Crystals of three elements: density and volume per atom

In this section I turn to 13 crystals of three elements. Their density and volume per atom, as listed below, come from calculations with PET-OMAD-S+D3(BJ) that I carried out in UPET. The column of mean atomic masses stands apart from the others: its values follow from the composition alone.

| crystal | structure | density (g/cm³) | volume per atom (Å³) | mean atomic mass (u) |
|---|---|---|---|---|
| Sb2TeSe2 | R-3m | 6.7 | 26.3 | 105.81 |
| SiGe4Sn3 | P3m1 | 5.4 | 25.8 | 84.34 |
| Sr3SbN | Pm-3m | 5.1 | 25.8 | 79.73 |
| Al2AsP | Cm | 3.2 | 21.1 | 39.96 |
| B4Sb3P | P-43m | 5.9 | 15.6 | 54.94 |
| NaHS | Pbcm | 2.0 | 15.4 | 18.69 |
| NaLi2As | Heusler | 3.1 | 15.0 | 27.95 |
| Ga2InN3 | P3m1 | 6.6 | 12.5 | 49.38 |
| Ge2SiN4 | Pm | 4.7 | 11.6 | 32.77 |
| Co2SiGe | P2_1 | 8.3 | 10.9 | 54.65 |
| ScGaN2 | R-3m | 5.9 | 10.1 | 35.67 |
| Si5GeN8 | I-4 | 4.0 | 9.7 | 23.22 |
| ZrSiO4 | I4_1/a | 5.3 | 9.6 | 30.55 |

The largest volume per atom in the table belongs to Sb2TeSe2 and the smallest to ZrSiO4. A higher mean atomic mass goes, in most cases, with a larger volume per atom.

I note an exception in ScGaN2 and NaHS. Although ScGaN2 has a higher mean atomic mass (35.67 u) than NaHS (18.69 u), its volume per atom of 10.1 Å³ is smaller than the 15.4 Å³ found for NaHS. The mean volume per atom is 22.6 Å³ for the 3 crystals that contain antimony and 14.2 Å³ for all the others.